We calculated the density and volume per atom for 6 crystals of space group R-3m with PBE in VASP 6.6.1, and the results are listed below. Unlike the other columns, the mean atomic mass is not calculated from the crystal structure but from the formula alone.

| crystal | density (g/cm³) | volume per atom (Å³) | mean atomic mass (u) |
|---|---|---|---|
| SrTe7 | 5.041 | 40.39 | 123 |
| Sr4Er | 3.057 | 56.25 | 104 |
| ScAl3 | 2.899 | 18.03 | 31 |
| LiNbO3 | 4.011 | 12.24 | 30 |
| Li2Cl3 | 2.009 | 19.88 | 24 |
| Li2H5 | 0.794 | 5.65 | 3 |

Crystals with a larger volume per atom mostly have a higher mean atomic mass as well. The trend is not followed by Sr4Er and SrTe7. The volume per atom of Sr4Er is larger (56.25 Å³, against 40.39 Å³ for SrTe7), while the mean atomic mass of Sr4Er, at 104 u, is lower than the 123 u of SrTe7. The largest volume per atom belongs to Sr4Er (56.25 Å³), and the smallest to Li2H5 (5.65 Å³). With PBE, calculated volumes are usually slightly too large, so the densities come out slightly too low.